Calculations with PBEsol in SIESTA 5.4.2 gave the work function and mean nearest-neighbour distance shown here. The set covers 9 films with (010) faces.

| crystal | crystal structure | film | work function (eV) | mean nearest-neighbour distance (Å) |
|---|---|---|---|---|
| TiSi(010) | Cmmm | 4.1 Å | 3.464 | 2.6171 |
| Cu2AuSn(010) | Cmcm | 9.6 Å | 4.484 | 2.6413 |
| CoNiAs2(010) | Pnnm | 12.5 Å | 4.801 | 2.3241 |
| YPt(010) | Pnma | 9.0 Å | 3.118 | 2.8299 |
| Ca2Cu(010) | Pnma | 8.3 Å | 2.023 | 2.7569 |
| AgSe(010) | C2/c | 4.1 Å | 5.269 | 2.6062 |
| VGeO4(010) | Cmmm | 9.7 Å | 5.263 | 1.8611 |
| Nb3CN2(010) | Amm2 | 4.6 Å | 3.960 | 2.0252 |
| AuPdSn8(010) | C222 | 17.4 Å | 3.922 | 2.7931 |

A larger work function usually goes with a smaller mean nearest-neighbour distance in this table. AgSe(010) goes against this. Its work function is larger than that of Nb3CN2(010) (5.269 eV against 3.960 eV). Yet its mean nearest-neighbour distance is larger (2.6062 Å against 2.0252 Å). The work function spans from 2.023 eV for Ca2Cu(010) to 5.269 eV for AgSe(010). Nb3CN2(010) and AuPdSn8(010) have nearly the same work function, 3.960 eV and 3.922 eV. Their mean nearest-neighbour distance differs clearly: 2.0252 Å against 2.7931 Å.